### Minimum direct gap, electron affinity and surface energy for a set of films that contain selenium

For 15 films that contain selenium, the minimum direct gap, electron affinity and surface energy were calculated with GPAW at the PBE level and are given in the table.

\begin{tabular}{lrrrrr}
\hline
crystal & crystal structure & film & minimum direct gap (eV) & electron affinity (eV) & surface energy (J/m²) \\
\hline
CoAuSe2C2(010) & Pc & 5.6 Å & 0.390 & 4.4 & 0.084 \\
Pb3Te2Se(10-10) & P-3m1 & 11.8 Å & 0.558 & 4.1 & 0.321 \\
MgPbTeSe(11-20) & R3m & 6.4 Å & 0.774 & 3.9 & 0.425 \\
GaCuSe2(110) & I-42d & 12.0 Å & 0.791 & 4.3 & 0.325 \\
CdSe2(001) & Pa-3 & 10.1 Å & 0.889 & 4.3 & 0.188 \\
Cd3TeSeS(010) & Imm2 & 6.6 Å & 1.230 & 4.1 & 0.277 \\
MgSe(110) & rock salt & 7.8 Å & 1.321 & 3.8 & 0.630 \\
Mg2Zn3SnSe3S3(10-10) & P31m & 18.1 Å & 1.333 & 3.5 & 0.194 \\
Zn2Cd3TeSe4(010) & Cm & 6.5 Å & 1.548 & 4.0 & 0.282 \\
ZnIn2Se4(101) & I-42m & 5.2 Å & 1.642 & 4.8 & 0.294 \\
Zn2SeS(010) & Pmc2\_1 & 6.8 Å & 1.836 & 3.8 & 0.296 \\
MgZn2SeS2(11-20) & P3m1 & 4.0 Å & 2.745 & 3.4 & 0.283 \\
Zn4TeSe2S(11-20) & P3m1 & 4.1 Å & 2.754 & 3.2 & 0.174 \\
GeSe2O6(010) & P2\_1/c & 7.0 Å & 3.272 & 4.2 & 0.529 \\
BaSeO4(100) & Pnma & 13.7 Å & 3.558 & 2.2 & 0.442 \\
\hline
\end{tabular}

No clear relation between the minimum direct gap and the surface energy can be seen in this table. MgSe(110) has the highest surface energy (0.630 J/m²) and CoAuSe2C2(010) the lowest (0.084 J/m²).